The table lists the electronic permittivity and formation energy of 7 crystals of space group Cmcm, as calculated with PBEsol in Quantum ESPRESSO.

| crystal | electronic relative permittivity | formation energy (eV/atom) |
|---|---|---|
| CsAgO | 3.8 | -0.7708 |
| AgCl | 6.0 | -0.4072 |
| CsAg2I3 | 4.4 | -0.8301 |
| BiCN2F | 6.8 | -0.5226 |
| CsAu2Br3 | 4.9 | -0.6622 |
| CsCuO2 | 3.9 | -1.0672 |
| NaIO2F2 | 2.9 | -1.5261 |

Crystals with a higher formation energy tend to have a higher electronic permittivity as well. This tendency is not followed by CsAgO and CsAg2I3. Although CsAgO has the higher formation energy (-0.7708 eV/atom against -0.8301 eV/atom), its electronic permittivity is lower (3.8 against 4.4). Averaged over the 3 crystals that contain oxygen, the formation energy is -1.1214 eV/atom. For the other crystals the average is -0.6055 eV/atom.